In the following table I have gathered the density of states near the Fermi level and mean nearest-neighbour distance of 8 crystals that contain antimony, which were obtained from LDA calculations carried out in CP2K 2026.2.

<table>
<tr><th>crystal</th><th>structure</th><th>DOS within 0.2 eV of the Fermi level (states/eV per atom)</th><th>mean nearest-neighbour distance (Å)</th></tr>
<tr><td>InSb</td><td>P4/mmm</td><td>0.498</td><td>3.27</td></tr>
<tr><td>GeSb2Te4</td><td>R-3m</td><td>0.333</td><td>2.98</td></tr>
<tr><td>ScBSb2</td><td>Pmma</td><td>0.768</td><td>2.37</td></tr>
<tr><td>In2SbN</td><td>P-4m2</td><td>0.402</td><td>2.36</td></tr>
<tr><td>GaB2Sb3</td><td>P3m1</td><td>0.111</td><td>2.31</td></tr>
<tr><td>Cu3SbS4</td><td>I-42m</td><td>0.265</td><td>2.27</td></tr>
<tr><td>GaInSbN</td><td>R3m</td><td>0.204</td><td>2.20</td></tr>
<tr><td>BSbN2</td><td>R3m</td><td>0.221</td><td>1.72</td></tr>
</table>

The density of states near the Fermi level ranges from 0.111 states/eV per atom for GaB2Sb3, which has the lowest density of states near the Fermi level, up to 0.768 states/eV per atom for ScBSb2, which has the highest density of states near the Fermi level. In most cases, the crystals with a larger mean nearest-neighbour distance are also the ones whose density of states near the Fermi level is higher, so the two properties tend to rise together. When GaB2Sb3 and BSbN2 are compared, the tendency is reversed: GaB2Sb3 has the larger mean nearest-neighbour distance, 2.31 Å against 1.72 Å, yet its density of states near the Fermi level is lower, 0.111 states/eV per atom against 0.221 states/eV per atom.